### Band gap and density calculated for crystals of space group P3m1 that contain oxygen

The table below gives the band gap and density for 13 crystals of space group P3m1 that contain oxygen. All values were obtained from PBE calculations carried out in Quantum ESPRESSO.

| crystal | band gap (eV) | density (g/cm³) |
|---|---|---|
| TaWCO | 0.000 | 12.690 |
| CuBiO2 | 0.939 | 7.591 |
| Zn2CdHgO4 | 0.000 | 7.133 |
| Zn3HgO4 | 0.000 | 7.019 |
| CaLiLaHf3O9 | 3.596 | 6.755 |
| LaAgTeO | 0.000 | 6.139 |
| ZnCdO2 | 0.000 | 5.988 |
| LaCuO2 | 0.000 | 5.718 |
| YTiO3 | 0.000 | 5.057 |
| NaCu4S2O2 | 0.000 | 4.787 |
| Mg3ZnO4 | 2.107 | 3.428 |
| LiAlO2 | 2.025 | 2.675 |
| Li4SO3 | 0.000 | 2.168 |

Values of the density span the interval between 2.168 g/cm³, found for Li4SO3, and 12.690 g/cm³, found for TaWCO. The density does not follow the band gap in any clear way across the table. Separating the 3 crystals that contain lithium from the rest gives mean values of the density of 3.866 g/cm³ and 6.555 g/cm³, respectively.